Values of change in volume per atom and density of states near the Fermi level in lithium-doped crystals

Here we report calculated change in volume per atom and density of states near the Fermi level for 11 lithium-doped crystals. All values come from PBEsol calculations run in VASP.

| crystal | crystal structure | defect | change in volume (%) | DOS within 0.4 eV of the Fermi level (states/eV per atom) |
|---|---|---|---|---|
| Cu | fcc | Li-doped, cell of 27 atoms | 0.01 | 0.288 |
| NaCu2 | cubic Laves | Li-doped, cell of 24 atoms | 1.76 | 0.283 |
| Mg | hcp | Li-doped, cell of 36 atoms | -0.45 | 0.391 |
| CuS | P4_2/mmc | Li-doped, cell of 32 atoms | 0.93 | 0.361 |
| Cu3Se2 | P-42_1m | Li-doped, cell of 30 atoms | 0.42 | 0.554 |
| CuAu3 | Cu3Au type | Li-doped, cell of 32 atoms | 0.09 | 0.295 |
| Zn3Ga2Ag3 | Amm2 | Li-doped, cell of 32 atoms | -0.41 | 0.256 |
| AlAg | P3m1 | Li-doped, cell of 32 atoms | -0.42 | 0.317 |
| AlGaAu | I-4m2 | Li-doped, +4.5% biaxial strain in the (001) plane, cell of 24 atoms | -0.25 | 0.329 |
| Al3CuAg | P3m1 | Li-doped, cell of 30 atoms | -0.69 | 0.304 |
| Al5Cu | Cmmm | Li-doped, cell of 36 atoms | 0.87 | 0.354 |

Comparing the density of states near the Fermi level with the change in volume per atom, no clear trend emerges across these crystals. At the top end of the density of states near the Fermi level values sits Li-doped Cu3Se2 with 0.554 states/eV per atom. At the bottom end is Li-doped Zn3Ga2Ag3 with 0.256 states/eV per atom. With a nearly equal density of states near the Fermi level (0.288 states/eV per atom versus 0.283 states/eV per atom), Li-doped Cu and Li-doped NaCu2 still have a markedly different change in volume per atom, 0.01 % versus 1.76 %.